What follows are the calculated effective electron mass and mean nearest-neighbour distance of 10 sheets that contain selenium. The method was r2SCAN+D3(BJ), and the program was VASP 6.6.1.

| crystal | form | electron mass (mₑ) | mean nearest-neighbour distance (Å) |
|---|---|---|---|
| Sb4Te5Se | 3 layers | 0.10 | 2.99 |
| Sb2Te2Se | 2 layers | 0.12 | 2.95 |
| InSe | 3 layers | 0.16 | 2.64 |
| SnSeS | single layer | 0.34 | 2.62 |
| In6Se5S | single layer | 0.21 | 2.61 |
| Hf2Se3S | 2 layers | 0.39 | 2.61 |
| WTeSe | 2 layers | 0.36 | 2.60 |
| In2SeS | 3 layers | 0.20 | 2.58 |
| W4Se7S | single layer | 0.34 | 2.49 |
| AlSe | 3 layers | 0.38 | 2.45 |

There is a clear tendency here. The mean nearest-neighbour distance is usually smaller when the effective electron mass is larger. Hf2Se3S and W4Se7S break the pattern. The effective electron mass of Hf2Se3S, 0.39 mₑ, is larger than the 0.34 mₑ of W4Se7S. Even so, its mean nearest-neighbour distance is larger: 2.61 Å against 2.49 Å. One more pair runs against the pattern, SnSeS and In2SeS. Of the two, SnSeS has the larger effective electron mass, 0.34 mₑ against 0.20 mₑ. Its mean nearest-neighbour distance is still larger, at 2.62 Å compared with 2.58 Å for In2SeS.